This table covers 12 films with (101) faces. For each crystal it gives surface energy, work function and density of states near the Fermi level, as calculated with r2SCAN in VASP.

| crystal | crystal structure | film | surface energy (J/m²) | work function (eV) | DOS within 0.2 eV of the Fermi level (states/eV per atom) |
|---|---|---|---|---|---|
| Zr2Ni(101) | I4/mcm | 4.0 Å | 1.811 | 3.55 | 1.125 |
| Nb2Ni(101) | I4/mcm | 11.4 Å | 2.617 | 4.13 | 1.083 |
| Ta3WMo2(101) | P4/mmm | 12.1 Å | 3.353 | 3.83 | 0.853 |
| Zr4AgAu(101) | P4/mmm | 12.5 Å | 1.872 | 3.24 | 0.772 |
| Nb4Sn3(101) | I4/mmm | 7.0 Å | 1.734 | 3.70 | 0.618 |
| TlNi2S2(101) | I4/mmm | 3.6 Å | 0.397 | 4.64 | 0.617 |
| TiSb2(101) | I4/mcm | 8.7 Å | 0.932 | 4.19 | 0.596 |
| CrAl(101) | P4/nmm | 10.6 Å | 2.587 | 3.84 | 0.586 |
| IrO2(101) | rutile | 12.9 Å | 1.967 | 5.35 | 0.512 |
| TaSn2(101) | I4/mcm | 8.6 Å | 1.061 | 4.36 | 0.452 |
| MnPt(101) | P4/mmm | 8.9 Å | 1.510 | 4.63 | 0.378 |
| VO2(101) | P4_2/mnm | 4.8 Å | 1.036 | 5.37 | 0.223 |

Where the density of states near the Fermi level is higher, the work function is usually smaller. The tendency fails for Nb2Ni(101) and Nb4Sn3(101). The density of states near the Fermi level is 1.083 states/eV per atom for Nb2Ni(101) and 0.618 states/eV per atom for Nb4Sn3(101). The work function is 4.13 eV for Nb2Ni(101) and 3.70 eV for Nb4Sn3(101), so that of Nb2Ni(101) is larger.

The comparison of TlNi2S2(101) with CrAl(101) gives one more exception. The density of states near the Fermi level is 0.617 states/eV per atom for TlNi2S2(101) and 0.586 states/eV per atom for CrAl(101), so TlNi2S2(101) has the higher value. The work function is 4.64 eV for TlNi2S2(101) and 3.84 eV for CrAl(101), which makes it larger for TlNi2S2(101). For Nb4Sn3(101) the density of states near the Fermi level is 0.618 states/eV per atom, close to the 0.617 states/eV per atom of TlNi2S2(101). The work function of Nb4Sn3(101), 3.70 eV, differs clearly from the 4.64 eV of TlNi2S2(101).